## Crystals of space group R3m that contain carbon: formation energy and density of states near the Fermi level

For 8 crystals of space group R3m that contain carbon we calculated the formation energy and density of states near the Fermi level with PBEsol, using Quantum ESPRESSO, and the results are collected in the following table. We list the mean atomic mass for reference. It is worked out from the formula, not from the calculations.

| crystal | mean atomic mass (u) | formation energy (eV/atom) | DOS within 0.2 eV of the Fermi level (states/eV per atom) |
|---|---|---|---|
| ZrHf2PC | 98.24 | -0.84 | 0.78 |
| Nb3CN | 60.95 | -0.83 | 0.54 |
| NbSi4Ge4C | 50.78 | 0.34 | 0.44 |
| TaC | 96.48 | -0.04 | 0.43 |
| NbCrCN | 42.73 | -0.58 | 0.41 |
| SiGe2C2 | 39.47 | 0.69 | 0.25 |
| Si3Ge4Pb2C | 80.12 | 0.49 | 0.23 |
| Si4GeC5 | 24.50 | 0.52 | 0.19 |

The density of states near the Fermi level spans from 0.19 states/eV per atom for Si4GeC5 to 0.78 states/eV per atom for ZrHf2PC. As a rule of thumb for this table, the formation energy is lower in crystals whose density of states near the Fermi level is higher. Not every pair fits. NbSi4Ge4C has a density of states near the Fermi level of 0.44 states/eV per atom and NbCrCN one of 0.41 states/eV per atom, so the density of states near the Fermi level of NbSi4Ge4C is higher, but the formation energy of NbSi4Ge4C is higher: 0.34 eV/atom, compared with -0.58 eV/atom for NbCrCN. Averaged over the 4 crystals that contain germanium, the density of states near the Fermi level is 0.28 states/eV per atom. For the rest it is 0.54 states/eV per atom.